### Computed elastic constant C11 and bulk modulus across crystals that contain titanium

For each of 17 crystals that contain titanium, the table gives the elastic constant C11 and bulk modulus as calculated with PET-OMat-S in UPET 0.3.1.

| crystal | C11 (GPa) | bulk modulus (GPa) |
|---|---|---|
| TiAlInP3 (P3m1) | 108.6 | 69.82 |
| TiAu (CsCl type) | 136.7 | 130.81 |
| LiTiC2O6 (R32) | 150.8 | 65.95 |
| TiCoPt3Si10 (R3m) | 185.2 | 131.12 |
| Ti2NiCu (P4/nmm) | 192.1 | 136.69 |
| Ti2CuMo (Heusler) | 209.9 | 144.43 |
| TiCoPtMo (F-43m) | 234.5 | 195.41 |
| Ti3N (P6_322) | 238.1 | 153.10 |
| TiPt6Si2 (P-6) | 262.0 | 201.59 |
| ZrHfTi2Cr8 (P3m1) | 262.7 | 182.47 |
| TiNbCoSi2 (I-4m2) | 268.3 | 169.82 |
| TiNbPb2O6 (P4/mmm) | 301.9 | 172.75 |
| Ti3C2F (P-4m2) | 360.8 | 139.92 |
| Ti3CrMo2N6 (P-6) | 408.9 | 258.43 |
| TiTa2N3 (P-6) | 456.2 | 261.33 |
| Ti2CrN3 (I4/mmm) | 456.4 | 244.01 |
| Ti4TaC5 (R-3m) | 492.3 | 257.88 |

On the whole, the elastic constant C11 rises with the bulk modulus. Compare TiCoPtMo with Ti3C2F: the bulk modulus is 195.41 GPa against 139.92 GPa, so higher for TiCoPtMo, while the elastic constant C11 of TiCoPtMo is lower, 234.5 GPa against 360.8 GPa. Of the entries, 4 contain nitrogen. Their mean elastic constant C11 is 389.9 GPa, compared with 243.5 GPa for the others.